Each row is one of 13 point defects in crystals that contain tellurium, with its maximum gap near the Fermi level and change in volume per atom as calculated with PBEsol in CP2K.

| crystal | crystal structure | defect | max. gap near the Fermi level (eV) | change in volume (%) |
|---|---|---|---|---|
| ZnCdTe2 | P3m1 | 12.5% As | 0.6 | -3.511 |
| VAg3Te4 | P-43m | 25% Bi | 0.3 | -2.665 |
| CdTe | wurtzite | 12.5% Ge | 0.3 | -2.642 |
| Sn2Pb4Te5Se | P3m1 | Ag-doped, cell of 36 atoms | 0.3 | -2.054 |
| SnTe | rock salt | 12.5% S | 0.2 | -1.942 |
| Cs2TeCl6 | Fm-3m | In-doped, cell of 36 atoms | 2.6 | -1.492 |
| PbTe | rock salt | Sc-doped, cell of 32 atoms | 0.8 | -1.364 |
| BaTe | CsCl type | Br-doped, cell of 32 atoms | 0.4 | -0.760 |
| GePbTeS | R3m | Bi-doped, cell of 28 atoms | 0.2 | -0.358 |
| ZnTe | zinc blende | 6.25% Cl | 0.9 | -0.245 |
| Zn2TeSe | P-4m2 | 12.5% Sb | 0.6 | -0.116 |
| CdHg4Te5 | I-4m2 | Bi-doped, cell of 30 atoms | 0.2 | 2.554 |
| Cd4Te3Se | P-43m | I-doped, cell of 32 atoms | 0.5 | 2.829 |

As for maximum gap near the Fermi level and change in volume per atom, I can't see a clear link between them in these numbers.